This table collects calculated values of maximum atomic spin moment, formation energy and volume per atom for 11 crystals of space group P-1. The calculations used PBE+U as implemented in VASP 6.6.1. The mean atomic mass in the table comes from the chemical formula, not from the calculations.

| crystal | max. spin moment of an atom (μB) | formation energy (eV/atom) | volume per atom (Å³) | mean atomic mass (u) |
|---|---|---|---|---|
| K6NiPbO5 | 1.7 | −1.40 | 23.0 | 44.65 |
| Li4CoRh3O8 | 2.7 | −1.64 | 9.6 | 32.71 |
| RbK3VO4 | 1.0 | −2.01 | 20.0 | 35.30 |
| V2MnNiO6 | 4.6 | −2.08 | 10.2 | 31.15 |
| Ni2B2O5 | 1.8 | −2.15 | 9.6 | 24.33 |
| Na4CoP2O8 | 2.7 | −2.45 | 12.4 | 22.72 |
| Ta2Mn2CuO8 | 4.6 | −2.58 | 12.7 | 51.02 |
| Cs2RbCoF6 | 3.3 | −2.77 | 20.3 | 52.42 |
| Sr2Mn2Zn5F18 | 4.7 | −3.02 | 13.5 | 35.33 |
| Ba2CrCo2F12 | 3.0 | −3.17 | 14.1 | 39.56 |
| La4Ti2VO12 | 1.0 | −3.62 | 12.5 | 47.07 |

Where the mean atomic mass is higher, the volume per atom is usually larger too. One exception is La4Ti2VO12. Its mean atomic mass of 47.07 u exceeds the 35.30 u of RbK3VO4, but its volume per atom (12.5 Å³) is smaller than that of RbK3VO4 (20.0 Å³). RbK3VO4 and Sr2Mn2Zn5F18 match closely in mean atomic mass, at 35.30 u and 35.33 u respectively. Their volumes per atom, 20.0 Å³ and 13.5 Å³, do not.